Ionisation energy, minimum direct gap and electron affinity for a set of single layers

Calculations with revPBE+D3(BJ) in Quantum ESPRESSO 7.5 gave the ionisation energy, minimum direct gap and electron affinity of 11 single layers, which are listed in the table. Relaxed structures were taken from prior PBE+D3(BJ) calculations.

| crystal | ionisation energy (eV) | minimum direct gap (eV) | electron affinity (eV) |
|---|---|---|---|
| MgCl2 | 8.2 | 6.229 | 1.94 |
| CdCl2 | 7.9 | 4.075 | 3.85 |
| SnO | 5.3 | 3.268 | 2.19 |
| GaS | 6.2 | 2.693 | 3.57 |
| TeO2 | 5.9 | 2.651 | 3.27 |
| GaSe | 5.7 | 2.220 | 3.62 |
| InSe | 5.9 | 1.799 | 4.18 |
| InTe | 5.4 | 1.768 | 3.66 |
| Bi2Te2Se | 5.3 | 1.284 | 4.31 |
| Sb2Se3 | 5.3 | 0.912 | 4.66 |
| Sb2Te3 | 4.8 | 0.861 | 4.00 |

Where the minimum direct gap was larger, the electron affinity was mostly smaller. CdCl2 and TeO2 did not fit this. The minimum direct gap of CdCl2 was larger (4.075 eV against 2.651 eV), but its electron affinity, 3.85 eV, was larger than the 3.27 eV of TeO2. The 4 crystals that contain selenium averaged 4.19 eV in electron affinity, while all other crystals averaged 3.21 eV.